### Crystals of space group Cm that contain sulfur compared by band gap and formation energy

For 6 crystals of space group Cm that contain sulfur the table gives band gap and formation energy. The numbers were calculated with PBEsol, run in the unnamed code.

| crystal | band gap (eV) | formation energy (eV/atom) |
|---|---|---|
| Sn4TeSe2S5 | 0.00 | −0.359 |
| Cd5Se2S3 | 0.72 | −0.610 |
| ZnCd2Hg3Te3S3 | 0.00 | −0.298 |
| Hg5Se2S3 | 0.00 | −0.201 |
| Zn5HgSe2S4 | 1.18 | −0.670 |
| Zn5Se2S3 | 1.62 | −0.759 |

The formation energy spans from Zn5Se2S3, at −0.759 eV/atom, to Hg5Se2S3, at −0.201 eV/atom. On the whole, the crystals with a higher formation energy are the ones with a smaller band gap. The 3 crystals that contain mercury have a mean formation energy of −0.390 eV/atom. For the others it is −0.576 eV/atom.